Table of maximum shift of a host atom, defect formation energy and outward shift of the neighbours for point defects in crystals that contain indium

I calculated the maximum shift of a host atom, defect formation energy and outward shift of the neighbours of 8 point defects in crystals that contain indium with PBEsol, using VASP, and collected the results in the following table.

```
crystal   crystal structure                                             defect  max. shift of a host atom (Å)  defect formation energy (eV)  mean outward shift of neighbours (Å)
In7Au4Sb               Amm2         In vacancy (site 2 of 5), cell of 23 atoms                          0.139                           0.9                                 -0.06
ScAlInN3               P3m1                Al-on-In antisite, cell of 24 atoms                          0.123                          -2.5                                 -0.12
InAlN2                 P3m1         Al vacancy (site 1 of 2), cell of 31 atoms                          0.291                           8.2                                  0.26
ScInN2                 P3m1                In-on-Sc antisite, cell of 36 atoms                          0.103                           3.6                                  0.06
NaInO2                 R-3m                       Na vacancy, cell of 27 atoms                          0.080                           4.2                                  0.08
In3Au2Sn                R3m  Sn-on-In antisite (site 2 of 3), cell of 24 atoms                          0.023                           0.2                                  0.00
GaIn2As3               P3m1  Ga-on-In antisite (site 2 of 2), cell of 24 atoms                          0.144                          -0.2                                 -0.13
YSc2InN4                R3m         Sc vacancy (site 1 of 2), cell of 31 atoms                          0.152                           9.8                                  0.15
```

I found that a larger outward shift of the neighbours usually went together with a higher defect formation energy. The trend was broken by the Al-on-In antisite in ScAlInN3 and the Ga-on-In antisite in GaIn2As3: although the outward shift of the neighbours of the Al-on-In antisite in ScAlInN3 (-0.12 Å) was larger than that of the Ga-on-In antisite in GaIn2As3 (-0.13 Å), its defect formation energy (-2.5 eV) was lower than that of the Ga-on-In antisite in GaIn2As3 (-0.2 eV). The Al vacancy in InAlN2 came out with the largest outward shift of the neighbours, 0.26 Å, and the Ga-on-In antisite in GaIn2As3 with the smallest outward shift of the neighbours, -0.13 Å. Splitting the table into the 4 crystals that contain nitrogen and the rest gave a mean outward shift of the neighbours of 0.09 Å for the first group and -0.03 Å for the second. Only neutral defects were considered, with energies given relative to exchanging atoms with the pure elements.